The table lists the mean nearest-neighbour distance and density of 11 crystals of space group P-6m2. The values were calculated with PBE in GPAW 26.7.0. The mean atomic mass comes from the formula alone, not from the calculations.

| crystal | mean nearest-neighbour distance (Å) | mean atomic mass (u) | density (g/cm³) |
|---|---|---|---|
| KZn4PO3 | 2.102 | 42.18 | 4.328 |
| AlGaIn2O6 | 1.991 | 42.23 | 5.994 |
| MnAl9HgMo | 2.613 | 49.53 | 4.840 |
| KGeAsCl2 | 2.692 | 51.51 | 2.836 |
| MgCo6Si3Ge3 | 2.385 | 52.31 | 6.907 |
| Y2ZnSnS6 | 2.525 | 55.43 | 3.798 |
| RbBa2PCl2 | 3.268 | 77.00 | 3.493 |
| CsBa2PCl2 | 3.334 | 84.91 | 3.696 |
| In6CS | 2.519 | 91.62 | 5.401 |
| Ba2Zr2Te3Se3 | 2.972 | 107.68 | 5.540 |
| Cs4SnPI3 | 3.500 | 118.00 | 3.333 |

The table shows a tendency. The higher the density, the smaller the mean nearest-neighbour distance, in most cases. CsBa2PCl2 goes against this tendency when set beside KGeAsCl2. Its density is higher (3.696 g/cm³ against 2.836 g/cm³). Its mean nearest-neighbour distance is larger (3.334 Å against 2.692 Å). Of the crystals in the table, MgCo6Si3Ge3 has the highest density, at 6.907 g/cm³. KGeAsCl2 has the lowest, at 2.836 g/cm³.

With PBE, volumes are usually a little too large. As a result, densities are a little too low.